## Crystals of space group Pnc2: calculated mean nearest-neighbour distance, lattice parameter c and lattice parameter b

Here we look at 9 crystals of space group Pnc2. Their mean nearest-neighbour distance, lattice parameter c and lattice parameter b, as listed below, are results of calculations with SevenNet-0, performed in SevenNet. The mean atomic mass given in the table is not a result of the calculations. It follows directly from the chemical formula.

```
crystal	mean nearest-neighbour distance (Å)	c (Å)	mean atomic mass (u)	b (Å)
HfSnO4	2.05	5.7819	60	4.8754
ZrHfO4	2.06	5.8059	56	4.9633
NbMnC	2.03	5.7467	53	4.8047
HfGeO4	1.90	5.5255	53	4.7349
TaAlO4	1.91	5.5334	45	4.6107
GeSnO4	1.92	5.6233	43	4.6239
ZrTiO4	1.92	5.7576	34	4.8297
TiGeO4	1.88	5.4330	31	4.5191
SiGeO4	1.80	5.2303	27	4.2323
```

Broadly speaking, the lattice parameter b increases with the lattice parameter c in this set, so that a larger lattice parameter c generally means a larger lattice parameter b. The trend does not hold for TaAlO4 and HfGeO4. Although the lattice parameter c of TaAlO4 is larger (5.5334 Å compared with 5.5255 Å), its lattice parameter b of 4.6107 Å is smaller than the 4.7349 Å of HfGeO4. Of the crystals in the table, 4 contain germanium. Their mean lattice parameter b is 4.5275 Å, whereas the remaining crystals have a mean of 4.8168 Å.